## Calculated density, band gap and lattice parameter a of crystals of space group Pmn2_1 that contain selenium

The table lists density, band gap and lattice parameter a for 6 crystals of space group Pmn2_1 that contain selenium. All values were calculated with PBEsol in Quantum ESPRESSO.

| crystal | density (g/cm³) | band gap (eV) | a (Å) |
|---|---|---|---|
| Mg2TeSe | 3.590 | 1.89 | 4.379 |
| Al2SeS | 2.828 | 1.68 | 3.698 |
| CuAgSb2Se4 | 6.255 | 0.58 | 4.006 |
| OsSnSe | 11.090 | 0.56 | 3.114 |
| AlGaSe3 | 4.285 | 0.54 | 3.846 |
| HgCdSe2 | 6.834 | 0.00 | 4.325 |

- Where the density is higher, the band gap is mostly smaller.
- Compare Mg2TeSe and Al2SeS. For Mg2TeSe, the density is 3.590 g/cm³, for Al2SeS it is 2.828 g/cm³. So the density of Mg2TeSe is higher. But the band gap of Mg2TeSe, 1.89 eV, is larger than that of Al2SeS, 1.68 eV.
- OsSnSe has the highest density in the table, 11.090 g/cm³. The lowest density belongs to Al2SeS, with 2.828 g/cm³.